The table lists formation energy, volume per atom and density for 7 crystals of space group C2, all calculated with optB88-vdW in SIESTA 5.4.2.

```
crystal,formation energy (eV/atom),volume per atom (Å³),density (g/cm³)
Si5Sn7,0.132,29.745,4.519
MgHg3Ge2Se8,-0.455,27.840,5.978
Si5Ge7,0.023,22.822,3.934
Ti2TaAl2W3,-0.130,16.235,11.278
MgZnFe2F10,-2.681,12.576,3.691
MgZnCo2F10,-2.426,12.319,3.828
GeC3O8,-1.205,8.955,3.657
```

The density is highest for Ti2TaAl2W3 (11.278 g/cm³) and lowest for GeC3O8 (3.657 g/cm³). In most cases, the volume per atom is larger where the density is higher. Ti2TaAl2W3 runs against this: its density is higher than that of Si5Sn7 (11.278 g/cm³ against 4.519 g/cm³), yet its volume per atom, 16.235 Å³, is smaller than the 29.745 Å³ of Si5Sn7. The density follows from two numbers: the mean atomic mass in u and the volume per atom in Å³. Their ratio, multiplied by 1.6605, is the density in g/cm³. Caution: some of these crystals exist only on paper, and calculations like these cannot tell whether all of them can be made.